Maximum gap near the Fermi level and maximum atomic spin moment of point defects in crystals that contain oxygen from calculation

The table lists the maximum gap near the Fermi level and maximum atomic spin moment of 10 point defects in crystals that contain oxygen, calculated with PBE+D4 in CP2K. Prior to these calculations, the structures were relaxed with PBEsol.

| crystal | crystal structure | defect | max. gap near the Fermi level (eV) | max. spin moment of an atom (μB) |
|---|---|---|---|---|
| SiO2 | P3_121 | Ga-doped, cell of 27 atoms | 5.50 | 0.20 |
| LiAsO3 | R-3 | N-doped, cell of 40 atoms | 1.70 | 0.89 |
| Al2O3 | C2/m | 5.56% N | 2.62 | 0.89 |
| Si2CO6 | C2 | 25% Sb | 2.84 | 0.49 |
| Rb3As5O9 | P31m | Rb vacancy, cell of 33 atoms | 3.14 | 0.12 |
| LiAlO2 | R-3m | H interstitial, cell of 29 atoms | 2.78 | 0.85 |
| MgSiO3 | C2/m | 25% Sb | 1.26 | 0.89 |
| RbTlO | P4/nmm | N-doped, cell of 24 atoms | 0.59 | 0.80 |
| AlGaIn2O6 | R3 | In vacancy (site 1 of 2), cell of 39 atoms | 2.06 | 0.54 |
| Al3InO6 | R3 | In vacancy, cell of 39 atoms | 3.54 | 0.56 |

A larger maximum gap near the Fermi level is, in most cases, accompanied by a smaller maximum atomic spin moment. Compared with N-doped RbTlO, Al2O3 with 5.56% N has a larger maximum gap near the Fermi level (2.62 eV against 0.59 eV) but a larger maximum atomic spin moment (0.89 μB against 0.80 μB), contrary to the trend.